Table of mean nearest-neighbour distance and density for crystals that contain titanium

Here are 11 crystals that contain titanium with their mean nearest-neighbour distance and density. The values come from SevenNet-l3i5+D3(BJ) calculations run in SevenNet 0.13.0.

| crystal | structure | mean nearest-neighbour distance (Å) | density (g/cm³) |
|---|---|---|---|
| Ba2TiSnO6 | Fm-3m | 2.1812 | 6.55 |
| BaSrTi2O6 | Fm-3m | 2.1464 | 5.55 |
| SrTiO3 | cubic perovskite | 2.1206 | 5.07 |
| Ti2SnPb3O9 | Cmmm | 2.1019 | 8.47 |
| BaSrTi2O6 | Amm2 | 2.0735 | 5.51 |
| Na2La2Ti3O10 | I4/mmm | 2.0072 | 4.93 |
| ZrTiO4 | I-4m2 | 1.9934 | 4.29 |
| Mg2TiSnO6 | Pmm2 | 1.9366 | 3.91 |
| Ti2GeSnO8 | Immm | 1.9352 | 5.34 |
| TiSi2O6 | C222 | 1.6450 | 2.34 |
| TiC3O8 | C2 | 1.4222 | 3.22 |

The mean nearest-neighbour distance runs from 1.4222 Å for TiC3O8 up to 2.1812 Å for Ba2TiSnO6. Crystals with a higher density mostly have a larger mean nearest-neighbour distance as well, though not in every case. Compare Ti2SnPb3O9 and BaSrTi2O6 (Fm-3m): Ti2SnPb3O9 has a density of 8.47 g/cm³ and BaSrTi2O6 (Fm-3m) one of 5.55 g/cm³, so Ti2SnPb3O9 has the higher density. Its mean nearest-neighbour distance is smaller, though: 2.1019 Å for Ti2SnPb3O9, 2.1464 Å for BaSrTi2O6 (Fm-3m).